# Point defects in crystals that contain tungsten: distance to the site's neighbours and change in volume per atom

The following table brings together 16 point defects in crystals that contain tungsten, with distance to the site's neighbours and change in volume per atom for each, as calculated with PET-OMat-S+D3(BJ) in the program UPET.

| crystal | crystal structure | defect | mean distance to neighbours (Å) | change in volume (%) |
|---|---|---|---|---|
| WMo3Se3S5 | Cm | Cr-doped, cell of 24 atoms | 2.378 | -1.0 |
| W3MoTe2Se6 | Pmm2 | P-doped, cell of 24 atoms | 2.444 | -0.7 |
| WTeS | P-3m1 | As-doped, −2.25% biaxial strain in the (0001) plane, cell of 24 atoms | 2.583 | -0.5 |
| WSnSeS3 | P3m1 | As-doped, −1% biaxial strain in the (0001) plane, cell of 24 atoms | 2.596 | -0.5 |
| WMo2Se3S3 | Cm | 11.1% P | 2.453 | -0.4 |
| WMo3SeS7 | P3m1 | 16.7% Re | 2.399 | -0.4 |
| W2Mo2Se7S | Cm | 12.5% V | 2.472 | -0.3 |
| WMoSe2S2 | P3m1 | As-doped, cell of 36 atoms | 2.557 | 0.0 |
| WS2 | R3m | Cl-doped, cell of 48 atoms | 2.480 | 0.1 |
| W4Se5S3 | P3m1 | 16.7% As | 2.601 | 0.2 |
| W3MoSe8 | Pmm2 | Br-doped, cell of 24 atoms | 2.596 | 0.4 |
| W3MoSe5S3 | P3m1 | Bi-doped, cell of 36 atoms | 2.868 | 1.2 |
| WMo3Se2S6 | Pm | 8.33% Bi | 2.862 | 2.5 |
| W4Se3S5 | Cm | 12.5% Sb | 2.670 | 3.1 |
| W2TeS3 | P-3m1 | 25% In | 2.587 | 4.7 |
| W5Te4Se2S4 | Cm | 20% Sb | 2.778 | 6.8 |

Of all the crystals listed, Bi-doped W3MoSe5S3 has the largest distance to the site's neighbours, namely 2.868 Å, and Cr-doped WMo3Se3S5 the smallest, namely 2.378 Å. In most cases, the crystals with the larger distance to the site's neighbours are also the ones with the larger change in volume per atom. The trend does not always hold. As-doped WSnSeS3 has a larger distance to the site's neighbours than Cl-doped WS2 (2.596 Å against 2.480 Å), yet its change in volume per atom is smaller: -0.5 % compared with 0.1 %. Also at odds with the trend are As-doped WTeS and W2Mo2Se7S with 12.5% V. The distance to the site's neighbours of As-doped WTeS is larger (2.583 Å against 2.472 Å for W2Mo2Se7S with 12.5% V), and yet W2Mo2Se7S with 12.5% V shows a change in volume per atom of -0.3 % while that of As-doped WTeS is -0.5 %, so it is As-doped WTeS whose change in volume per atom is smaller. Close as W4Se5S3 with 16.7% As and W2TeS3 with 25% In are in distance to the site's neighbours (2.601 Å and 2.587 Å), they stand well apart in change in volume per atom: 0.2 % for W4Se5S3 with 16.7% As, 4.7 % for W2TeS3 with 25% In.